All values of work function and mean nearest-neighbour distance in the table refer to 17 films with (10-10) faces and were computed with Quantum ESPRESSO at the PBEsol level.

<table>
<tr><th>crystal</th><th>crystal structure</th><th>film</th><th>work function (eV)</th><th>mean nearest-neighbour distance (Å)</th></tr>
<tr><td>VMoC2(10-10)</td><td>R-3m</td><td>4.3 Å</td><td>4.505</td><td>1.951</td></tr>
<tr><td>GaInN2(10-10)</td><td>R-3m</td><td>5.4 Å</td><td>4.472</td><td>1.953</td></tr>
<tr><td>HfTa2C3(10-10)</td><td>P-3m1</td><td>5.5 Å</td><td>4.611</td><td>2.035</td></tr>
<tr><td>Zr2HfN3(10-10)</td><td>P-3m1</td><td>5.5 Å</td><td>3.816</td><td>2.072</td></tr>
<tr><td>Zr2HfCN2(10-10)</td><td>P-3m1</td><td>5.6 Å</td><td>3.594</td><td>2.081</td></tr>
<tr><td>ZrTa2C3(10-10)</td><td>P-3m1</td><td>8.3 Å</td><td>4.501</td><td>2.086</td></tr>
<tr><td>Co2NiSi6(10-10)</td><td>P-3m1</td><td>13.1 Å</td><td>4.941</td><td>2.271</td></tr>
<tr><td>Zr3PN2(10-10)</td><td>–</td><td>8 Å, P at the surface</td><td>4.881</td><td>2.316</td></tr>
<tr><td>Al3Cu(10-10)</td><td>P-3m1</td><td>7.3 Å</td><td>3.948</td><td>2.540</td></tr>
<tr><td>NbMoAs2(10-10)</td><td>P-3m1</td><td>5.8 Å</td><td>4.633</td><td>2.568</td></tr>
<tr><td>Ti2Ga(10-10)</td><td>P6_3/mmc</td><td>15.5 Å</td><td>3.929</td><td>2.593</td></tr>
<tr><td>Tc(10-10)</td><td>hcp</td><td>14.1 Å</td><td>4.638</td><td>2.655</td></tr>
<tr><td>Ir(10-10)</td><td>hcp</td><td>11.8 Å</td><td>5.603</td><td>2.659</td></tr>
<tr><td>LiAuSn2(10-10)</td><td>P-3m1</td><td>7.5 Å</td><td>3.578</td><td>2.690</td></tr>
<tr><td>RhPb(10-10)</td><td>P6/mmm</td><td>13.1 Å</td><td>4.058</td><td>2.719</td></tr>
<tr><td>MnPdTe2(10-10)</td><td>P-3m1</td><td>14.3 Å</td><td>4.841</td><td>2.743</td></tr>
<tr><td>CaHgSb(10-10)</td><td>P-62m</td><td>6.9 Å</td><td>3.922</td><td>3.075</td></tr>
</table>

The work function ranges from 3.578 eV for LiAuSn2(10-10) to 5.603 eV for Ir(10-10). Within this table, the work function and the mean nearest-neighbour distance show no clear relation to each other. HfTa2C3(10-10) and NbMoAs2(10-10) are almost equal in work function, at 4.611 eV and 4.633 eV, but their mean nearest-neighbour distances of 2.035 Å and 2.568 Å are clearly distinct.